Table of crystals of space group Imma with Poisson's ratio and effective electron mass

What follows is a table of 10 crystals of space group Imma. The Poisson's ratio and effective electron mass in it were calculated at the PBEsol level with VASP 6.6.1.

| crystal | Poisson's ratio | electron mass (mₑ) |
|---|---|---|
| K2Mg2SbP | 0.233 | 0.17 |
| K2Mg2SbAs | 0.235 | 0.14 |
| HfSnS4 | 0.238 | 0.27 |
| K2Li2TeS | 0.242 | 0.28 |
| Y2HfTiO7 | 0.272 | 1.20 |
| AlInO3 | 0.273 | 0.28 |
| MgAlGaO4 | 0.294 | 0.32 |
| MgScGaO4 | 0.308 | 0.34 |
| Ca3SiS | 0.318 | 0.69 |
| SrPbO3 | 0.330 | 0.42 |

The Poisson's ratio ranges from 0.233 for K2Mg2SbP up to 0.330 for SrPbO3. On the whole, Poisson's ratio and effective electron mass rise together here. Where the Poisson's ratio is higher, the effective electron mass is usually larger as well. MgScGaO4 and Y2HfTiO7 go against the trend. The Poisson's ratio is higher for MgScGaO4 (0.308 versus 0.272), but the effective electron mass of MgScGaO4 (0.34 mₑ) is smaller than that of Y2HfTiO7 (1.20 mₑ). Compare Y2HfTiO7 and AlInO3. Their Poisson's ratio is almost equal, 0.272 and 0.273, while the effective electron mass is 1.20 mₑ for Y2HfTiO7 and 0.28 mₑ for AlInO3. The mean Poisson's ratio is 0.237 for the 3 crystals that contain potassium and 0.290 for all the others.